## Maximum zone-centre phonon frequency without LO shift, density, lattice parameter a and formation energy of crystals of the CsCl type from calculation

The table lists 11 crystals of the CsCl type with their maximum zone-centre phonon frequency without LO shift, density, lattice parameter a and formation energy, calculated with PET-OMat-S in UPET.

| crystal | max. phonon at Γ, no LO shift (cm⁻¹) | density (g/cm³) | a (Å) | formation energy (eV/atom) |
|---|---|---|---|---|
| ThSb | 111.9 | 10.191 | 3.86 | −0.80 |
| ThBi | 94.6 | 11.937 | 3.94 | −0.50 |
| ZrZn | 172.3 | 6.979 | 3.34 | −0.29 |
| MnAl | 342.4 | 5.373 | 2.94 | −0.27 |
| ZnRh | 216.2 | 10.119 | 3.02 | −0.37 |
| TiZn | 225.1 | 6.039 | 3.15 | −0.20 |
| HfZn | 158.7 | 11.258 | 3.30 | −0.20 |
| GaCo | 226.5 | 8.918 | 2.88 | −0.27 |
| TiNi | 202.7 | 6.525 | 3.00 | −0.36 |
| BaZn | 91.1 | 4.797 | 4.12 | −0.18 |
| MgCu | 235.3 | 4.701 | 3.14 | −0.09 |

A higher density tends to go with a lower formation energy in this table. For HfZn and TiNi, the density is 11.258 g/cm³ and 6.525 g/cm³, and the formation energy is −0.20 eV/atom and −0.36 eV/atom. Here the crystal with the higher density has the higher formation energy, against the tendency. With densities of 10.191 g/cm³ and 10.119 g/cm³, ThSb and ZnRh are almost equal in this respect. Their formation energies, −0.80 eV/atom and −0.37 eV/atom, are not.